We computed the band gaps of 10 crystals of space group C2/m that contain chlorine at the LDA (VWN) level in FLEUR, and the table gathers the values. The geometries used throughout were relaxed beforehand with PBE+D3(BJ), a different method from the one used for the properties. We include the mean atomic mass for reference. It is obtained from the formula, not computed.

| crystal | band gap (eV) | mean atomic mass (u) |
|---|---|---|
| AuBiCl4 | 0.93 | 91.3 |
| AgSbCl4 | 1.51 | 61.9 |
| LiBiCl4 | 2.65 | 59.6 |
| CaCdCl4 | 3.45 | 49.0 |
| MgCdCl4 | 3.60 | 46.4 |
| ZnCdCl4 | 3.35 | 53.3 |
| MgZnCl4 | 4.10 | 38.6 |
| Mg2ZnCl6 | 4.34 | 36.3 |
| InAgCl4 | 1.57 | 60.7 |
| CuCl2 | 0.00 | 44.8 |

The mean atomic mass and the band gap largely run against each other here: a higher mean atomic mass usually comes with a smaller band gap. Compare LiBiCl4 and CuCl2. LiBiCl4 has the higher mean atomic mass, 59.6 u against 44.8 u, yet the band gap of LiBiCl4, at 2.65 eV, is larger than the 0.00 eV of CuCl2. Of the crystals listed, 3 contain magnesium. Their band gap averages 4.01 eV, against 1.92 eV for the remaining ones. At the top end of the band gap values sits Mg2ZnCl6 with 4.34 eV. At the bottom end is CuCl2 with 0.00 eV.

Calculations with LDA (VWN) usually give band gaps below the measured values.